**Calculated mean nearest-neighbour distance and transverse speed of sound of crystals that contain silver**

We calculated mean nearest-neighbour distance and transverse speed of sound for 16 crystals that contain silver with PET-MAD-S 1.6. UPET 0.3.1 was used for all runs. The results are listed below.

<table>
<tr><th>crystal</th><th>structure</th><th>mean nearest-neighbour distance (Å)</th><th>transverse speed of sound (km/s)</th></tr>
<tr><td>AgHF2</td><td>R-3m</td><td>1.47</td><td>0.9</td></tr>
<tr><td>AlAgMo2O8</td><td>P2/c</td><td>1.85</td><td>2.7</td></tr>
<tr><td>GaAg2BS4</td><td>I-4</td><td>2.14</td><td>2.0</td></tr>
<tr><td>Cs2InAgClF5</td><td>I4mm</td><td>2.38</td><td>1.7</td></tr>
<tr><td>AlCu2Ag</td><td>P-3m1</td><td>2.60</td><td>2.5</td></tr>
<tr><td>Cu3Ag</td><td>Cu3Au type</td><td>2.64</td><td>2.2</td></tr>
<tr><td>AlInAg2Te4</td><td>I-4</td><td>2.70</td><td>1.6</td></tr>
<tr><td>Ca3Ag3AsP2</td><td>P-6</td><td>2.78</td><td>2.8</td></tr>
<tr><td>Ca6Ag6SbAsP4</td><td>P-6</td><td>2.80</td><td>2.7</td></tr>
<tr><td>Li2In2Ag</td><td>R3m</td><td>2.83</td><td>1.7</td></tr>
<tr><td>In3Ag3BiSb</td><td>Pm</td><td>2.84</td><td>1.2</td></tr>
<tr><td>Ag3Pd</td><td>Cu3Au type</td><td>2.87</td><td>1.7</td></tr>
<tr><td>Ag3Au3Sn2</td><td>Pmm2</td><td>2.90</td><td>1.1</td></tr>
<tr><td>ZrAg</td><td>P4/nmm</td><td>2.91</td><td>2.3</td></tr>
<tr><td>Ba2Ag2BiAs</td><td>P-3m1</td><td>3.03</td><td>1.9</td></tr>
<tr><td>ZrAg</td><td>R-3m</td><td>3.04</td><td>1.2</td></tr>
</table>

We find no clear trend of the mean nearest-neighbour distance with the transverse speed of sound in this set. For Ca3Ag3AsP2 the transverse speed of sound is 2.8 km/s, the highest value here. For AgHF2 it is 0.9 km/s, the lowest value.